Longitudinal speed of sound, elastic constant C33 and Debye temperature across crystals that contain aluminium

Values for longitudinal speed of sound, elastic constant C33 and Debye temperature of 16 crystals that contain aluminium come from PBEsol calculations run in VASP.

| crystal | structure | longitudinal speed of sound (km/s) | C33 (GPa) | elastic Debye temperature (K) |
|---|---|---|---|---|
| Al5InN6 | P4/mmm | 9.7 | 376.40 | 929 |
| ScZn2Al3O8 | R-3m | 8.3 | 376.97 | 700 |
| Y2ScAlO6 | P4/mmm | 8.2 | 381.72 | 692 |
| Mn2Al3Co | P4/mmm | 7.0 | 162.59 | 591 |
| NbAlC2 | P3m1 | 7.6 | 238.92 | 547 |
| AlRu2Mo3 | P4/mmm | 6.4 | 313.79 | 471 |
| TiAl3Cu | P3m1 | 6.5 | 199.40 | 465 |
| TiAlCoRh | P4mm | 6.3 | 311.23 | 446 |
| Al2NiCu | R3m | 5.9 | 258.65 | 441 |
| AlIn2P2N | P3m1 | 5.5 | 169.01 | 348 |
| Al3In2As3P2 | R3m | 5.3 | 134.47 | 338 |
| Al2Ga2InAs5 | R3m | 4.9 | 134.20 | 321 |
| Al2Ga4Sb3As3 | P3m1 | 4.6 | 118.77 | 293 |
| AlCuPt2 | I-4m2 | 4.4 | 286.46 | 249 |
| AlGaIn2Se6 | P-6m2 | 4.0 | 119.53 | 217 |
| SrAl2Bi2 | P6_3/mmc | 3.5 | 65.38 | 208 |

Where the Debye temperature is higher, the longitudinal speed of sound is mostly higher as well. Mn2Al3Co and NbAlC2 go against this: Mn2Al3Co has the higher Debye temperature (591 K vs 547 K), yet its longitudinal speed of sound is lower (7.0 km/s vs 7.6 km/s). The highest longitudinal speed of sound belongs to Al5InN6 (9.7 km/s) and the lowest to SrAl2Bi2 (3.5 km/s). The 3 crystals that contain gallium have a mean longitudinal speed of sound of 4.5 km/s, the others 6.5 km/s.

Keep in mind that this type of calculation doesn't establish that every crystal listed can be made. Some are hypothetical.